## A computational survey of density and volume per atom in crystals of space group P2_1/m

The table below summarises the density and volume per atom of 16 crystals of space group P2_1/m. All values were obtained from PET-OMAD-S calculations performed in UPET.

```
crystal    density (g/cm³)  volume per atom (Å³)
RbGeCl3                2.9                30.211
NaScTeS                4.0                23.617
HfTiO4                 4.4                18.347
SrSnO2                 4.9                20.091
Ge3Sn                  5.4                25.644
GeSn                   5.6                28.492
NiPdSi2                6.9                13.240
CdBiBrO2               7.3                19.846
In2BiSb                8.2                28.349
ZrHfIn2                9.4                22.095
Zr2TaNbN4              9.6                11.028
NiPtSiGe              10.5                14.025
ZrTa2C3               11.8                11.437
PtIrSi2               12.7                14.494
Cu2Pt                 14.0                12.712
WMo                   15.0                15.527
```

Of the crystals considered, RbGeCl3 has the largest volume per atom, at 30.211 Å³, whereas Zr2TaNbN4 has the smallest, at 11.028 Å³. The volume per atom and the density broadly move in opposite directions: where the former is larger, the latter is usually lower. One exception is In2BiSb relative to HfTiO4. The volume per atom is 28.349 Å³ for In2BiSb and 18.347 Å³ for HfTiO4, but the density of In2BiSb, 8.2 g/cm³, is higher than the 4.4 g/cm³ of HfTiO4. The higher density of In2BiSb relative to HfTiO4, despite its larger volume per atom, arises entirely from its heavier atoms, with a mean atomic mass of 140.1 u against 48.4 u. The mean volume per atom is 24.593 Å³ for the 4 crystals that contain germanium and 17.565 Å³ for all others.